# Computed Fermi velocity and lattice parameter a of crystals of the WC type

For 9 crystals of the WC type, I calculated the Fermi velocity and lattice parameter a with LAK in VASP, and the results are in the table below. The average atomic mass column needs no calculation beyond the formula itself.

| crystal | mean Fermi velocity (×10⁵ m/s) | mean atomic mass (u) | a (Å) |
|---|---|---|---|
| MoSb | 5.69 | 109 | 3.6178 |
| MoP | 6.34 | 63 | 3.2608 |
| HfGa | 4.14 | 124 | 3.1877 |
| NbAl | 5.58 | 60 | 2.9592 |
| TaAl | 6.51 | 104 | 2.9478 |
| TiAl | 3.25 | 37 | 2.9069 |
| VAl | 3.87 | 39 | 2.7575 |
| IrRu | 5.46 | 147 | 2.7540 |
| FeCo | 2.50 | 57 | 2.4634 |

Where the lattice parameter a is larger, the Fermi velocity tends to be higher too. Compare MoSb with TaAl. The lattice parameter a of MoSb is larger (3.6178 Å against 2.9478 Å), and still its Fermi velocity of 5.69 ×10⁵ m/s is lower than that of TaAl, which is 6.51 ×10⁵ m/s.